# Calculated mean nearest-neighbour distance and work function of sheets that contain vanadium

For this report I calculated the mean nearest-neighbour distance and work function of 13 sheets that contain vanadium, using PBE+D3(BJ) in GPAW, and the results are gathered in the table below.

```
crystal                     form  mean nearest-neighbour distance (Å)  work function (eV)
VS2        turned 180°, S over V                               2.3491                5.97
TiVS4               single layer                               2.3707                5.60
VCl3                    2 layers                               2.3722                5.87
VSeS                    3 layers                               2.3831                4.91
VAlSe4                  2 layers                               2.4639                5.60
VSn2Se3S3               2 layers                               2.5135                5.50
NbVSe4                  2 layers                               2.5175                4.99
VPtTe2Se2               2 layers                               2.5183                4.59
VSn2Se4S2           single layer                               2.5413                5.70
HfVSe4              single layer                               2.5591                5.35
Zr2HfVSe8           single layer                               2.5990                5.49
TaVTe4                  2 layers                               2.7201                4.50
VAlTe4              single layer                               2.7317                4.90
```

Of the crystals in the table, VAlTe4 has the largest mean nearest-neighbour distance (2.7317 Å) and VS2 has the smallest mean nearest-neighbour distance (2.3491 Å). Crystals whose mean nearest-neighbour distance is larger mostly turn out to have a smaller work function. One exception concerns VSn2Se4S2 and VSeS. The mean nearest-neighbour distance is larger for VSn2Se4S2 (2.5413 Å) than for VSeS (2.3831 Å), while the work function of VSn2Se4S2, at 5.70 eV, is larger than that of VSeS, at 4.91 eV.